I ran PBEsol calculations in SIESTA for 8 point defects in crystals that contain arsenic and collected their change in volume per atom and distance to the site's neighbours in the table below.

\begin{tabular}{lrrrr}
\hline
crystal & crystal structure & defect & change in volume (\%) & mean distance to neighbours (Å) \\
\hline
Ga3SbAsP & P3m1 & 16.7\% Sn & 5.093 & 2.79 \\
AlInAs2 & R3m & 12.5\% Sn & 2.813 & 2.68 \\
Ga4InAs3P2 & R3m & 8.33\% Bi & 1.702 & 2.69 \\
GaInSbAs & Pmm2 & 25\% Ge & 1.535 & 2.64 \\
InAs & zinc blende & Ca-doped, cell of 32 atoms & 1.280 & 2.80 \\
MgSnAs2 & R3m & 14.3\% In & 1.056 & 2.64 \\
Mg2AsCl & P3m1 & 11.1\% Se, −1.2\% biaxial strain in the (0001) plane & 0.811 & 2.56 \\
Al4In4Sb3As5 & Cm & 12.5\% Si & 0.106 & 2.51 \\
\hline
\end{tabular}

I find the largest distance to the site's neighbours for Ca-doped InAs, 2.80 Å, and the smallest distance to the site's neighbours for Al4In4Sb3As5 with 12.5% Si, 2.51 Å. The data show a positive link between distance to the site's neighbours and change in volume per atom, although some crystals may not follow it.

I find that Ca-doped InAs and AlInAs2 with 12.5% Sn break the tendency. Ca-doped InAs has the larger distance to the site's neighbours (2.80 Å to 2.68 Å), while its change in volume per atom, 1.280 %, is smaller than that of AlInAs2 with 12.5% Sn, 2.813 %. A close match in distance to the site's neighbours does not mean a close match in change in volume per atom. Ga3SbAsP with 16.7% Sn (2.79 Å) and Ca-doped InAs (2.80 Å) show this, with changes in volume per atom of 5.093 % and 1.280 %.